## Calculated density and Young's modulus of crystals of space group R-3m

This table collects our EAM results for the density and Young's modulus of 7 crystals of space group R-3m. We run all calculations in LAMMPS 22 Jul 2025.

```
crystal,density (g/cm³),Young's modulus (GPa)
TaW3,18.69,340
CoPt,16.34,184
Ta2Ag3W3,15.09,226
FeNi2Pt,12.80,141
Cu6Au,10.69,71
CoCu3,8.89,142
FeCu,8.37,96
```

- Crystals with a higher Young's modulus mostly have a higher density as well.
- Ta2Ag3W3 and CoPt go against this tendency. The Young's modulus of Ta2Ag3W3 is higher (226 GPa against 184 GPa), yet its density is lower (15.09 g/cm³ against 16.34 g/cm³).
- The density is highest for TaW3, at 18.69 g/cm³, and lowest for FeCu, at 8.37 g/cm³.
- The mean density comes to 9.32 g/cm³ for the 3 crystals that contain copper and to 15.73 g/cm³ for the others.